Crystals of space group Pmmm: calculated Drude plasma energy, density, Debye temperature and Poisson's ratio

For 12 crystals of space group Pmmm, we calculated the Drude plasma energy, density, Debye temperature and Poisson's ratio with PBEsol, using the unnamed code, and the results are collected in the table below.

| crystal | Drude plasma energy (eV) | density (g/cm³) | elastic Debye temperature (K) | Poisson's ratio |
|---|---|---|---|---|
| AlIrWMo | 4.68 | 14.1 | 376.1 | 0.323 |
| TiTaAl2 | 5.12 | 7.3 | 410.8 | 0.286 |
| CoNiW2 | 5.65 | 15.7 | 413.8 | 0.304 |
| CoNiMo2 | 5.86 | 10.2 | 500.6 | 0.301 |
| Ta2CoNi | 6.17 | 14.5 | 282.9 | 0.384 |
| TiTaCu2 | 6.17 | 10.5 | 319.5 | 0.350 |
| TiNbCu2 | 6.18 | 7.9 | 360.6 | 0.350 |
| TiCu2Mo | 6.20 | 8.4 | 379.3 | 0.349 |
| PtIrWMo | 6.24 | 18.7 | 433.5 | 0.258 |
| Ag3Pt | 6.43 | 13.4 | 242.3 | 0.368 |
| RhIrWMo | 7.17 | 16.5 | 456.1 | 0.264 |
| IrRuWMo | 7.80 | 16.4 | 435.7 | 0.285 |

There is a broad tendency for the Debye temperature to be lower in crystals whose Poisson's ratio is higher. An exception is CoNiMo2: its Poisson's ratio is higher than that of PtIrWMo (0.301 against 0.258), yet its Debye temperature is higher (500.6 K against 433.5 K). Of the entries, 5 crystals contain tungsten, and their mean Poisson's ratio is 0.287, whereas the remaining crystals average 0.341.